**Computed electron affinity, band gap and ionisation energy for films with (001) faces**

For 15 films with (001) faces, the table gives the electron affinity, band gap and ionisation energy as PBE calculations in VASP 6.6.1 yield them. All calculations start from structures that PBEsol had already relaxed.

| crystal | crystal structure | film | electron affinity (eV) | band gap (eV) | ionisation energy (eV) |
|---|---|---|---|---|---|
| SiO2(001) | rutile | 4.0 Å | 4.87 | 2.0 | 6.9 |
| TiO2(001) | I4_1/amd | 12.0 Å | 4.75 | 1.4 | 6.1 |
| ZrTiO4(001) | I4_1/a | 7.8 Å | 4.32 | 3.1 | 7.4 |
| Si(001) | Cmcm | 12.7 Å, H-capped | 3.86 | 0.6 | 4.4 |
| SiGe(001) | C2/m | 20.1 Å, H-capped | 3.84 | 0.8 | 4.6 |
| Bi2O3(001) | Pccn | 11.2 Å | 3.80 | 1.7 | 5.5 |
| SnTe(001) | rock salt | 15.7 Å | 3.78 | 0.2 | 4.0 |
| Ca3In2As4(001) | Pnnm | 8.7 Å | 3.60 | 0.4 | 4.0 |
| Ge(001) | diamond | 8.5 Å, H-capped | 3.55 | 1.2 | 4.8 |
| PbS(001) | rock salt | 14.8 Å | 3.47 | 0.7 | 4.2 |
| ScTaO4(001) | C2/m | 19.5 Å | 3.23 | 3.4 | 6.7 |
| ZrO2(001) | – | 8 Å, O at the surface | 3.14 | 4.0 | 7.1 |
| ZrHfO4(001) | P2_1/c | 5.4 Å | 3.14 | 3.6 | 6.7 |
| RbAuTe(001) | Pmma | 7.2 Å | 2.35 | 1.3 | 3.6 |
| CsI(001) | rock salt | 15.3 Å | 1.46 | 4.0 | 5.4 |

For Bi2O3(001) the ionisation energy is 5.5 eV and for CsI(001) it is 5.4 eV, almost the same, but the band gap reaches 1.7 eV and 4.0 eV respectively. On the whole, the band gap grows with the ionisation energy: where the ionisation energy is higher, the band gap is mostly larger too.

Compare SiO2(001) with CsI(001): the ionisation energy of SiO2(001), 6.9 eV, exceeds that of CsI(001), 5.4 eV, yet the band gap of SiO2(001), 2.0 eV, is smaller than the 4.0 eV of CsI(001). Of the crystals in the table, 3 contain zirconium. Their mean band gap is 3.6 eV, against 1.5 eV for the remainder.